Using VASP at the PBE+rVV10L level, we obtain the lattice parameter a, density and density of states near the Fermi level of 6 crystals of the CsCl type that contain ruthenium, listed in the table. The formula fixes the mean atomic mass, so this column is not a calculated result.

```
crystal  mean atomic mass (u)  a (Å)  density (g/cm³)  DOS within 0.2 eV of the Fermi level (states/eV per atom)
RuSi                    64.58  2.932             8.51                                                      0.148
TiRu                    74.47  3.071             8.54                                                      0.256
NbRu                    96.99  3.171            10.10                                                      1.629
AlRu                    64.03  2.997             7.90                                                      0.805
TaRu                   141.01  3.165            14.77                                                      1.540
ScRu                    73.01  3.200             7.40                                                      0.937
```

The lattice parameter a spans from 2.932 Å for RuSi to 3.200 Å for ScRu. In most cases a higher density of states near the Fermi level comes with a larger lattice parameter a. A case that does not fit is the comparison of NbRu (density of states near the Fermi level 1.629 states/eV per atom, lattice parameter a 3.171 Å) with ScRu (density of states near the Fermi level 0.937 states/eV per atom, lattice parameter a 3.200 Å), where the higher density of states near the Fermi level is accompanied by a smaller lattice parameter a.